**Crystals of four elements: density of states near the Fermi level, formation energy, volume per atom and band gap**

The table lists 11 crystals of four elements with their density of states near the Fermi level, formation energy, volume per atom and band gap. All values were calculated with vdW-DF3-opt2 in Quantum ESPRESSO.

| crystal | structure | DOS within 0.2 eV of the Fermi level (states/eV per atom) | formation energy (eV/atom) | volume per atom (Å³) | band gap (eV) |
|---|---|---|---|---|---|
| Hf2TeSe2S | P3m1 | 0.219 | -1.32 | 25.2 | 0.00 |
| Nb2PdSe2S4 | C2/m | 0.175 | -0.91 | 20.0 | 0.00 |
| ZrHfTa2Si2 | Fmm2 | 0.546 | -0.65 | 17.1 | 0.00 |
| ZrTa2MoSi2 | Fmm2 | 0.649 | -0.51 | 16.3 | 0.00 |
| BeAg2PbS4 | I-42m | 0.431 | -0.40 | 21.7 | 0.00 |
| Pt2TeSe2S | P3m1 | 0.327 | -0.37 | 20.9 | 0.00 |
| CuGeAsSe | R3m | 0.180 | -0.12 | 22.0 | 0.00 |
| TiNb2WC4 | P3m1 | 0.559 | -0.11 | 12.6 | 0.00 |
| TiNb2SiC4 | P3m1 | 0.489 | -0.04 | 12.9 | 0.00 |
| CuGeAsTe | R3m | 0.305 | 0.01 | 25.0 | 0.00 |
| TiNb2GeC4 | P3m1 | 0.457 | 0.09 | 13.4 | 0.00 |

As a rule, the volume per atom is smaller where the density of states near the Fermi level is higher. The rule does not always hold. Among the departures from this tendency is CuGeAsTe. Its density of states near the Fermi level of 0.305 states/eV per atom exceeds the 0.175 states/eV per atom of Nb2PdSe2S4, whereas its volume per atom (25.0 Å³) is larger than the 20.0 Å³ found for Nb2PdSe2S4. A further case does not fit either. For ZrHfTa2Si2 the density of states near the Fermi level is 0.546 states/eV per atom, and for TiNb2GeC4 it is 0.457 states/eV per atom. The density of states near the Fermi level of ZrHfTa2Si2 is therefore higher. Its volume per atom, however, is larger: 17.1 Å³ for ZrHfTa2Si2 and 13.4 Å³ for TiNb2GeC4.